## Calculated mean nearest-neighbour distance and density of crystals that contain platinum

The mean nearest-neighbour distance and density of 7 crystals that contain platinum were calculated with PBE. The program was SIESTA. The results are in the table. The mean atomic mass does not come from the calculations. It is found from the formula alone.

| crystal | mean nearest-neighbour distance (Å) | density (g/cm³) | mean atomic mass (u) |
|---|---|---|---|
| BaAlPt (P-6m2) | 2.87 | 7.19 | 120 |
| PtBiSb (R3) | 2.77 | 11.42 | 175 |
| AgPtRh3 (R3m) | 2.71 | 13.44 | 122 |
| La2Al6AuPt (Cm) | 2.66 | 6.60 | 83 |
| CuPtGe2 (Pnnm) | 2.55 | 9.91 | 101 |
| Ni3PtSi4 (R3) | 2.39 | 8.03 | 60 |
| La2Pt2O7 (Fd-3m) | 2.13 | 8.64 | 71 |

Of all the crystals, BaAlPt has the largest mean nearest-neighbour distance. It is 2.87 Å. At the other end stands La2Pt2O7, with 2.13 Å. The mean atomic mass and the mean nearest-neighbour distance mostly rise together. A crystal with a higher mean atomic mass usually has a larger mean nearest-neighbour distance. PtBiSb has a higher mean atomic mass than BaAlPt (175 u against 120 u). Yet its mean nearest-neighbour distance is smaller: 2.77 Å against 2.87 Å.

With PBE, volumes usually come out slightly too large, and densities slightly too low.